Crystals of space group P3m1 compared by effective hole mass, volume per atom and minimum direct gap

We report effective hole mass, volume per atom and minimum direct gap of 11 crystals of space group P3m1, all computed with r2SCAN+rVV10 using the unnamed plane-wave code.

```
crystal	hole mass (mₑ)	volume per atom (Å³)	minimum direct gap (eV)
GaB2SbAs2	0.18	17.97	0.545
AlGa3In2N6	0.55	12.48	0.891
WMo3SeS7	1.02	18.38	1.190
In8Te2Se3S3	0.28	29.66	0.725
ScAgS2	0.47	20.59	2.250
Si3GeO8	1.76	17.73	5.415
GeBiSb3Te7	0.09	32.11	0.458
ScGe2SbTe5	0.11	28.94	0.403
Mo2TeSeS2	0.99	20.45	1.212
Al2In4As5P	0.18	25.80	0.856
WMo3Te6Se2	0.68	24.34	0.381
```

Where the volume per atom is larger, the effective hole mass is usually smaller. Compared with GaB2SbAs2, WMo3Te6Se2 has a larger volume per atom, 24.34 Å³ against 17.97 Å³, but a larger effective hole mass, 0.68 mₑ against 0.18 mₑ. For GaB2SbAs2 and Si3GeO8, the volumes per atom are close (17.97 Å³, 17.73 Å³), the effective hole masses distinctly apart (0.18 mₑ, 1.76 mₑ). Among these crystals, GeBiSb3Te7 shows the largest volume per atom and AlGa3In2N6 the smallest, with 32.11 Å³ and 12.48 Å³.